**Point defects in crystals that contain zinc: calculated maximum gap near the Fermi level and outward shift of the neighbours**

For 7 point defects in crystals that contain zinc I computed maximum gap near the Fermi level and outward shift of the neighbours at the HSE06 level in the unnamed plane-wave code. The table gives the values.

| crystal | crystal structure | defect | max. gap near the Fermi level (eV) | mean outward shift of neighbours (Å) |
|---|---|---|---|---|
| ZnN6 | C2 | N vacancy (site 6 of 8), cell of 41 atoms | 2.452 | -0.552 |
| ZnCd4Te4Se | I-4m2 | Cd-on-Te antisite (next to 2 Cd and 2 Zn), cell of 30 atoms | 0.686 | -0.002 |
| Zn7Te4S3 | Imm2 | S vacancy (site 1 of 2), cell of 27 atoms | 1.513 | -0.090 |
| MgZn6Te2Se5 | R3m | Se vacancy (site 1 of 5), cell of 41 atoms | 1.226 | -0.021 |
| Zn3Hg2Se5 | R3m | Zn-on-Hg antisite (site 2 of 2), cell of 30 atoms | 0.883 | -0.156 |
| Zn3Cd4SeS6 | R3m | S vacancy (site 5 of 6), cell of 41 atoms | 1.646 | -0.123 |
| Zn3CdHg3Te7 | R3m | Hg-on-Zn antisite (site 1 of 3), cell of 42 atoms | 0.692 | 0.133 |

The largest maximum gap near the Fermi level in the table belongs to the N vacancy in ZnN6 (2.452 eV), the smallest to the Cd-on-Te antisite in ZnCd4Te4Se (0.686 eV). Sorting by outward shift of the neighbours shows a tendency: the crystals with a larger outward shift of the neighbours mostly have a smaller maximum gap near the Fermi level. This does not hold for the S vacancy in Zn7Te4S3 and the Zn-on-Hg antisite in Zn3Hg2Se5. Although the S vacancy in Zn7Te4S3 has the larger outward shift of the neighbours (-0.090 Å against -0.156 Å), its maximum gap near the Fermi level of 1.513 eV is larger than that of the Zn-on-Hg antisite in Zn3Hg2Se5, 0.883 eV. I separated the 4 crystals that contain tellurium from the rest. Their mean maximum gap near the Fermi level is 1.029 eV, that of the rest 1.660 eV.